The table lists the outward shift of the neighbours and maximum shift of a host atom of 10 point defects in crystals that contain indium, calculated with r2SCAN in the unnamed code.

```json
[
  {"crystal": "GaIn3Sb4", "crystal structure": "I-42m", "defect": "Ga vacancy, cell of 39 atoms", "mean outward shift of neighbours (Å)": -0.31, "max. shift of a host atom (Å)": 0.307},
  {"crystal": "Al6InSb7", "crystal structure": "R3m", "defect": "Sb vacancy (site 1 of 7), cell of 41 atoms", "mean outward shift of neighbours (Å)": -0.28, "max. shift of a host atom (Å)": 0.779},
  {"crystal": "In2Ir", "crystal structure": "antifluorite", "defect": "Ir-on-In antisite, cell of 24 atoms", "mean outward shift of neighbours (Å)": -0.14, "max. shift of a host atom (Å)": 0.141},
  {"crystal": "AlInAsP", "crystal structure": "P3m1", "defect": "Al vacancy, cell of 35 atoms", "mean outward shift of neighbours (Å)": -0.06, "max. shift of a host atom (Å)": 0.537},
  {"crystal": "AlGa3InP5", "crystal structure": "R3m", "defect": "Ga vacancy (site 1 of 3), cell of 39 atoms", "mean outward shift of neighbours (Å)": -0.03, "max. shift of a host atom (Å)": 0.079},
  {"crystal": "Sc6InN7", "crystal structure": "C2/m", "defect": "N vacancy (site 4 of 4), cell of 41 atoms", "mean outward shift of neighbours (Å)": 0.09, "max. shift of a host atom (Å)": 0.091},
  {"crystal": "In3SbAs2", "crystal structure": "Pm", "defect": "Sb-on-In antisite (site 1 of 6), cell of 24 atoms", "mean outward shift of neighbours (Å)": 0.11, "max. shift of a host atom (Å)": 0.281},
  {"crystal": "AlIn5As6", "crystal structure": "Cm", "defect": "In-on-As antisite (site 5 of 6), cell of 24 atoms", "mean outward shift of neighbours (Å)": 0.12, "max. shift of a host atom (Å)": 0.245},
  {"crystal": "Al2In2AsP3", "crystal structure": "Pmm2", "defect": "In-on-Al antisite (next to 4 P), cell of 32 atoms", "mean outward shift of neighbours (Å)": 0.15, "max. shift of a host atom (Å)": 0.149},
  {"crystal": "AlGa2In3P6", "crystal structure": "P31m", "defect": "In-on-P antisite (next to 1 Al and 3 In), cell of 36 atoms", "mean outward shift of neighbours (Å)": 0.17, "max. shift of a host atom (Å)": 0.352}
]
```

The data give no clear connection between maximum shift of a host atom and outward shift of the neighbours. The 3 crystals that contain antimony have a mean outward shift of the neighbours of -0.16 Å, against 0.04 Å for the others. Across the table, the In-on-P antisite in AlGa2In3P6 is at the top end of the outward shift of the neighbours range with 0.17 Å, and the Ga vacancy in GaIn3Sb4 is at the bottom end with -0.31 Å.